Calculated net spin moment per atom, mean nearest-neighbour distance and density of states near the Fermi level of crystals that contain selenium

In the table, calculated values of the net spin moment per atom, mean nearest-neighbour distance and density of states near the Fermi level are given for 9 crystals that contain selenium. The calculations were performed with VASP at the PBE level.

```
crystal              net moment per atom (μB)  mean nearest-neighbour distance (Å)  DOS within 0.2 eV of the Fermi level (states/eV per atom)
Co3Sn2SeS (R3m)                         0.141                                 2.33                                                       0.48
CsTiSeO (Pmm2)                          0.250                                 2.35                                                       0.46
CdNiSe2 (R3m)                           0.250                                 2.44                                                       0.80
KFeSe2 (C2/c)                           0.727                                 2.62                                                       0.44
TiCrSe2 (P-3m1)                         0.959                                 2.62                                                       0.63
BaV2PbSe6 (P-6m2)                       0.165                                 2.70                                                       0.78
Ba2VAlSe6 (P4/mmm)                      0.067                                 2.71                                                       0.74
SrCrPbBiSe6 (F-43m)                     0.258                                 2.73                                                       0.83
SrCaCrBiSe6 (F-43m)                     0.254                                 2.73                                                       0.82
```

The highest density of states near the Fermi level in the table is found for SrCrPbBiSe6 (0.83 states/eV per atom), and the lowest for KFeSe2 (0.44 states/eV per atom). A larger mean nearest-neighbour distance is, in most cases, accompanied by a higher density of states near the Fermi level. KFeSe2 goes against this: its mean nearest-neighbour distance is larger than that of Co3Sn2SeS (2.62 Å against 2.33 Å), yet its density of states near the Fermi level is lower (0.44 states/eV per atom against 0.48 states/eV per atom). The mean density of states near the Fermi level is 0.76 states/eV per atom for the 3 crystals that contain chromium and 0.62 states/eV per atom for those that do not.